## Data memo: change in volume per atom, substitution energy and distance to the site's neighbours of titanium-doped crystals

The table lists the change in volume per atom, substitution energy and distance to the site's neighbours of 11 titanium-doped crystals, calculated with PBEsol in VASP 6.6.1.

\begin{tabular}{lrrrrr}
\hline
crystal & crystal structure & defect & change in volume (\%) & substitution energy (eV) & mean distance to neighbours (Å) \\
\hline
ScTaO4 & I4\_1md & Ti-doped, cell of 36 atoms & -0.53 & 2.04 & 1.99 \\
LiNbZnO4 & P4\_122 & Ti-doped, cell of 28 atoms & -1.25 & 1.54 & 1.98 \\
TaAlO4 & Cmmm & Ti-doped, cell of 24 atoms & -1.31 & 1.33 & 1.96 \\
Sc & hcp & Ti-doped, cell of 36 atoms & -0.95 & 0.32 & 3.15 \\
NbP & I4\_1md & Ti-doped, cell of 36 atoms & -0.18 & -0.08 & 2.50 \\
NbAs & I4\_1md & Ti-doped, cell of 36 atoms & -0.13 & -0.33 & 2.58 \\
WSi2 & I4/mmm & Ti-doped, +2\% biaxial strain in the (001) plane, cell of 27 atoms & 0.31 & -0.43 & 2.64 \\
WMo2 & I4/mmm & Ti-doped, cell of 27 atoms & -0.03 & -0.83 & 2.73 \\
TaW2N3 & R32 & Ti-doped, +2\% biaxial strain in the (0001) plane, cell of 24 atoms & -0.73 & -1.95 & 2.19 \\
AlGa2N3 & Immm & Ti-doped, cell of 30 atoms & 1.02 & -2.03 & 2.11 \\
BiFeO3 & R3c & Ti-doped, cell of 30 atoms & 0.86 & -4.80 & 1.98 \\
\hline
\end{tabular}

The change in volume per atom ranges from -1.31 % for Ti-doped TaAlO4 to 1.02 % for Ti-doped AlGa2N3. As a rule, the substitution energy is lower for the crystals whose change in volume per atom is larger.

Ti-doped NbAs departs from the tendency relative to Ti-doped TaW2N3: a larger change in volume per atom (-0.13 % against -0.73 %) with a higher substitution energy (-0.33 eV against -1.95 eV). The 3 crystals that contain tantalum have a mean change in volume per atom of -0.86 %. The others average -0.04 %. Each defect is neutral, and its energy is taken with respect to the pure elements as the source or sink of atoms.